**Computed distance to the site's neighbours and change in volume per atom of selected copper-doped crystals**

For 14 copper-doped crystals, the distance to the site's neighbours and change in volume per atom given here were calculated with PET-OMat-S, using UPET.

```
crystal     crystal structure                                                             defect  mean distance to neighbours (Å)  change in volume (%)
FeNi                   P4/mmm                                         Cu-doped, cell of 32 atoms                            2.519                   0.1
Fe                        bcc                                         Cu-doped, cell of 32 atoms                            2.483                   0.5
Cs2MnTe2                 C2/c                                         Cu-doped, cell of 30 atoms                            2.732                  −1.3
Pt                        fcc                                         Cu-doped, cell of 27 atoms                            2.766                  −0.8
ZnCd3Te3Se                R3m                                         Cu-doped, cell of 32 atoms                            2.606                  −2.4
BeCd3Se2S2               Cmm2                                         Cu-doped, cell of 32 atoms                            2.388                   1.4
Li4TiNb3                 R-3m  Cu-doped, −1% biaxial strain in the (111) plane, cell of 32 atoms                            2.707                  −0.1
MgZn3O4                 Pm-3m                                         Cu-doped, cell of 32 atoms                            2.156                   0.0
NiF2                   rutile                                         Cu-doped, cell of 24 atoms                            2.048                   0.1
FeNiSi4                  R-3m                                         Cu-doped, cell of 24 atoms                            2.399                   0.8
K2NiF4                 I4/mmm                                         Cu-doped, cell of 28 atoms                            2.050                   1.0
LiAg2                   P-3m1                                         Cu-doped, cell of 27 atoms                            2.792                  −0.8
Ta                        bcc                                         Cu-doped, cell of 32 atoms                            2.825                  −0.8
CoNiSi4                  Pmmn                                         Cu-doped, cell of 24 atoms                            2.391                   1.8
```

At the upper end of the distance to the site's neighbours values stands Cu-doped Ta, with 2.825 Å. At the lower end stands Cu-doped NiF2, with 2.048 Å. In general, a larger change in volume per atom goes together with a smaller distance to the site's neighbours in this set, although the relation is not strict. An exception is Cu-doped CoNiSi4 compared with Cu-doped NiF2: its change in volume per atom is larger, 1.8 % against 0.1 %, yet its distance to the site's neighbours, 2.391 Å, is larger than the 2.048 Å of Cu-doped NiF2. The same departure is seen for Cu-doped Fe relative to Cu-doped MgZn3O4: with 0.5 % against 0.0 %, Cu-doped Fe has the larger change in volume per atom, and yet its distance to the site's neighbours (2.483 Å) is larger than that of Cu-doped MgZn3O4 (2.156 Å). Of the crystals listed, 5 contain nickel. Their distance to the site's neighbours averages 2.281 Å, while the remaining crystals average 2.606 Å.